Here you find 11 crystals of space group P3m1. For each of them, the shear modulus, elastic constant C33, maximum zone-centre phonon frequency without LO shift and elastic constant C12 were calculated with SevenNet-l3i5 in SevenNet, and the table shows the results.

```
crystal    shear modulus (GPa)  C33 (GPa)  max. phonon at Γ, no LO shift (cm⁻¹)  C12 (GPa)
MnZnTeO                     14       73.3                                468.29      43.33
Ga3SbAs2                    25       91.2                                227.97      36.87
ZrHfSiN3                   106      390.7                                723.84     130.38
Co2RhRu                     80      427.4                                292.59     198.07
TaVWC3                     114      395.4                                670.40     219.88
Co3Ni2Pd5                   61      349.0                                334.14     158.07
MgZnCdS3                    19      100.3                                349.72      43.33
Si5SnC6                    115      420.3                                881.98     158.25
MnZnO2                      24      155.3                                467.21      78.29
Al3NiRh                     52      260.7                                344.42     117.64
Si5Ge2C3                    24      144.2                                818.69      72.12
```

Of all crystals in the table, Co2RhRu has the highest elastic constant C33 (427.4 GPa), and MnZnTeO has the lowest elastic constant C33 (73.3 GPa). As a tendency, a crystal with a higher elastic constant C33 also has a higher elastic constant C12.

Not every pair fits. Take Ga3SbAs2 (elastic constant C33 91.2 GPa, elastic constant C12 36.87 GPa) and MnZnTeO (elastic constant C33 73.3 GPa, elastic constant C12 43.33 GPa): Ga3SbAs2 has the higher elastic constant C33, yet its elastic constant C12 is lower. On average, the elastic constant C33 is 109.6 GPa for the 3 crystals that contain zinc. For the remaining crystals it is 309.9 GPa. A close elastic constant C33 does not mean a close elastic constant C12. For ZrHfSiN3, the elastic constant C33 is 390.7 GPa and the elastic constant C12 130.38 GPa, for TaVWC3 the elastic constant C33 is 395.4 GPa and the elastic constant C12 219.88 GPa.